UPET was used with PET-MAD-S 1.6 for all entries. The table holds maximum shift of a host atom and outward shift of the neighbours. It covers 8 point defects in crystals that contain zinc.

| crystal | crystal structure | defect | max. shift of a host atom (Å) | mean outward shift of neighbours (Å) |
|---|---|---|---|---|
| Zn2HgSeS2 | P3m1 | Zn vacancy (site 1 of 4), cell of 35 atoms | 0.268 | 0.0 |
| ZnSnTeC | R3m | Sn-on-Zn antisite, cell of 28 atoms | 0.180 | 0.0 |
| NbZn3 | Cu3Au type | Zn vacancy, cell of 31 atoms | 0.053 | 0.0 |
| Zn2Hg2Te3S | Pm | Te vacancy (site 2 of 3), cell of 31 atoms | 0.901 | −0.5 |
| ZnCdHg2Te4 | I-4 | Zn-on-Hg antisite (site 2 of 2), cell of 32 atoms | 0.150 | −0.1 |
| Mg2Zn2SeS3 | P3m1 | Mg-on-Zn antisite (next to 1 S and 3 Se), cell of 32 atoms | 0.107 | 0.1 |
| MgZn5Te3S3 | Pm | Te vacancy (site 2 of 3), cell of 23 atoms | 0.840 | −0.1 |
| Zn3SeS2 | P3m1 | Se vacancy (site 1 of 2), cell of 35 atoms | 0.565 | −0.3 |

The outward shift of the neighbours tends to go against the maximum shift of a host atom. Crystals whose maximum shift of a host atom is larger mostly have an outward shift of the neighbours that is smaller. Not every pair fits. The Zn vacancy in Zn2HgSeS2 has the larger maximum shift of a host atom, 0.268 Å compared with 0.150 Å for the Zn-on-Hg antisite in ZnCdHg2Te4. Its outward shift of the neighbours, 0.0 Å, is larger than the −0.1 Å of the Zn-on-Hg antisite in ZnCdHg2Te4.